Computed volume per atom and density across crystals that contain lead

Calculations with PBEsol in VASP 6.6.1 give the volume per atom and density of 13 crystals that contain lead, collected in the table below. No calculation was needed for the mean atomic mass, which the formula determines.

```
crystal,volume per atom (Å³),mean atomic mass (u),density (g/cm³)
AuPb4 (Fd-3m),31.9,205,10.69
ZnPb3 (Cu3Au type),26.9,172,10.61
Pb5TeSe2S2 (Amm2),28.5,139,8.07
YbPbSe2 (R-3m),26.6,135,8.41
Ge2SnPb3C2 (Pmm2),23.9,114,7.91
Cd3PbSe4 (Amm2),30.7,108,5.82
ZrHf2Pb3O9 (P4/mmm),14.0,81,9.61
SrTaPbBiO6 (Cm),16.5,78,7.84
Pb2BiPO6 (P4/mmm),14.0,75,8.90
Si5GeSnPb (Cm),24.0,67,4.67
CaCd2PbO4 (P4/mmm),15.1,67,7.38
SiGePb2O8 (P3),20.7,54,4.31
ZrAl2PbO6 (R32),10.4,45,7.15
```

Looking at volume per atom alone, AuPb4 leads with 31.9 Å³, and ZrAl2PbO6 trails with 10.4 Å³. Where the mean atomic mass is higher, the volume per atom is mostly larger too. Not every pair fits. With a mean atomic mass of 81 u, ZrHf2Pb3O9 is ahead of Si5GeSnPb at 67 u, but its volume per atom of 14.0 Å³ is smaller than the 24.0 Å³ of Si5GeSnPb. On average, the volume per atom comes to 15.1 Å³ for the 6 crystals that contain oxygen, and to 27.5 Å³ for the rest.